Below are distance to the site's neighbours and change in volume per atom for 19 point defects in crystals that contain carbon. Every value comes from SevenNet-0 calculations done in SevenNet.

| crystal | crystal structure | defect | mean distance to neighbours (Å) | change in volume (%) |
|---|---|---|---|---|
| LaNbInC | P6_3mc | 12.5% Al | 3.3898 | -0.9 |
| In2CS | P3m1 | Ti-doped, +1% biaxial strain in the (0001) plane, cell of 36 atoms | 1.8583 | -0.7 |
| SiC5 | P3m1 | N-doped, +0.75% biaxial strain in the (0001) plane, cell of 54 atoms | 1.6491 | -0.5 |
| ZnHgC2O6 | R-3 | Ag-doped, cell of 40 atoms | 2.4109 | -0.3 |
| Ti5Al2C3 | R-3m | Ga-doped, cell of 40 atoms | 2.9790 | -0.2 |
| Hf2Ti3C5 | R-3m | 11.1% W | 2.1785 | -0.1 |
| HfC | rock salt | 3.7% F | 2.4623 | 0.1 |
| AlInCO | P3m1 | Sn-doped, cell of 36 atoms | 2.1537 | 0.1 |
| MoSiC2 | P3m1 | 5.56% Nb | 2.1415 | 0.4 |
| Na2CO3 | C2/m | 12.5% B | 1.3855 | 0.7 |
| C | Ia-3 | B-doped, cell of 32 atoms | 1.6391 | 0.8 |
| Si2PbC3 | P6_3mc | B-doped, cell of 36 atoms | 2.0123 | 0.8 |
| ScTaCO | P-6m2 | B-doped, cell of 32 atoms | 2.2687 | 1.1 |
| Zr2Hf2CN3 | R3m | B-doped, cell of 32 atoms | 2.3434 | 1.1 |
| Ga2CS | Cm | Cd-doped, +3.6% biaxial strain in the (10-10) plane, cell of 32 atoms | 2.3246 | 1.2 |
| Nb3V2CN4 | Amm2 | 25% B | 2.3389 | 3.7 |
| WSiC2 | P3m1 | Bi-doped, cell of 32 atoms | 2.2486 | 4.8 |
| VSiC2 | P3m1 | 12.5% P | 2.2607 | 7.0 |
| TiTa3C4 | C2/m | 25% S | 2.5226 | 11.4 |

Of all entries, TiTa3C4 with 25% S comes out with the largest change in volume per atom (11.4 %) and LaNbInC with 12.5% Al with the smallest change in volume per atom (-0.9 %). Across these crystals, change in volume per atom and distance to the site's neighbours do not follow each other in any evident way.